### Computed ionisation energy, electron affinity, surface energy and band gap for films that contain calcium

All entries are calculated values: the ionisation energy, electron affinity, surface energy and band gap of 16 films that contain calcium, computed with PBE using CP2K.

| crystal | crystal structure | film | ionisation energy (eV) | electron affinity (eV) | surface energy (J/m²) | band gap (eV) |
|---|---|---|---|---|---|---|
| CaMoO4(001) | I4_1/a | 8.7 Å | 7.569 | 4.369 | 0.425 | 3.2 |
| CaTa2O6(100) | P4_2/mnm | 7.4 Å | 7.595 | 4.333 | 0.712 | 3.3 |
| CaCd2As2(11-20) | P-3m1 | 4.5 Å | 4.718 | 3.644 | 0.542 | 1.1 |
| CaTi2O5(010) | Pmmn | 5.9 Å | 6.737 | 3.610 | 0.657 | 3.1 |
| NaCaLaI6(11-20) | P312 | 7.9 Å | 6.356 | 3.463 | 0.144 | 2.9 |
| CaWO4(001) | I4_1/a | 5.8 Å | 7.574 | 3.182 | 0.411 | 4.4 |
| CaTiTeO2(11-20) | P3m1 | 5.5 Å | 3.993 | 3.104 | 0.337 | 0.9 |
| CaHfTeO2(100) | I4mm | 3.8 Å | 4.403 | 2.720 | 0.553 | 1.7 |
| Ca3Se2S(11-20) | P-6m2 | 6.1 Å | 4.367 | 2.571 | 0.787 | 1.8 |
| SrCaTi2O6(100) | I-42m | 5.5 Å | 5.643 | 2.483 | 0.780 | 3.2 |
| SrCaTeS(11-20) | R3m | 4.4 Å | 4.715 | 2.259 | 0.499 | 2.5 |
| CaSeO3(110) | Pnma | 7.8 Å | 6.149 | 2.153 | 0.458 | 4.0 |
| CaPbO2(100) | Pmma | 4.9 Å | 3.681 | 1.606 | 0.279 | 2.1 |
| Ca2HN(11-20) | P-3m1 | 7.0 Å | 2.310 | 1.402 | 0.917 | 0.9 |
| CaF2(111) | fluorite | 12.6 Å | 8.030 | 1.310 | 0.409 | 6.7 |
| Ca2OsH6(111) | Fm-3m | 16.5 Å | 3.779 | 1.101 | 0.546 | 2.7 |

- A higher ionisation energy is, for most entries, accompanied by a larger band gap.
- CaCd2As2(11-20) and Ca2OsH6(111) run counter to this tendency. With 4.718 eV, CaCd2As2(11-20) has a higher ionisation energy than Ca2OsH6(111) with 3.779 eV, but a smaller band gap: 1.1 eV compared with 2.7 eV.
- For the crystals that contain tellurium, 3 in number, the band gap averages 1.7 eV. The others average 3.0 eV.